This table holds the calculated minimum direct gaps of 7 crystals of space group I-4 that contain nitrogen. The calculations were done in GPAW at the HSE06@PBE level. The structures used here come from an earlier relaxation with r2SCAN. Keep in mind that the mean atomic mass comes from the chemical formula, not from the calculations.

```json
[
  {"crystal": "LiH2N", "minimum direct gap (eV)": 4.99, "mean atomic mass (u)": 5.7},
  {"crystal": "AlNO4", "minimum direct gap (eV)": 8.74, "mean atomic mass (u)": 17.5},
  {"crystal": "Si5GeN8", "minimum direct gap (eV)": 5.40, "mean atomic mass (u)": 23.2},
  {"crystal": "ZrSi4GeN8", "minimum direct gap (eV)": 3.82, "mean atomic mass (u)": 27.7},
  {"crystal": "HfSi5N8", "minimum direct gap (eV)": 4.87, "mean atomic mass (u)": 30.8},
  {"crystal": "HfGe5N8", "minimum direct gap (eV)": 2.75, "mean atomic mass (u)": 46.7},
  {"crystal": "HfSn5N8", "minimum direct gap (eV)": 1.42, "mean atomic mass (u)": 63.1}
]
```

The largest minimum direct gap in the table belongs to AlNO4, with 8.74 eV, and the smallest to HfSn5N8, with 1.42 eV. Crystals with a larger minimum direct gap mostly have a lower mean atomic mass. AlNO4 and LiH2N go against this tendency. With a minimum direct gap of 8.74 eV, AlNO4 is above LiH2N (4.99 eV), while the mean atomic mass of AlNO4, 17.5 u, is higher than that of LiH2N, 5.7 u. Each step down the group in HfSi5N8 4.87 eV, HfGe5N8 2.75 eV, HfSn5N8 1.42 eV gives a smaller value of the minimum direct gap.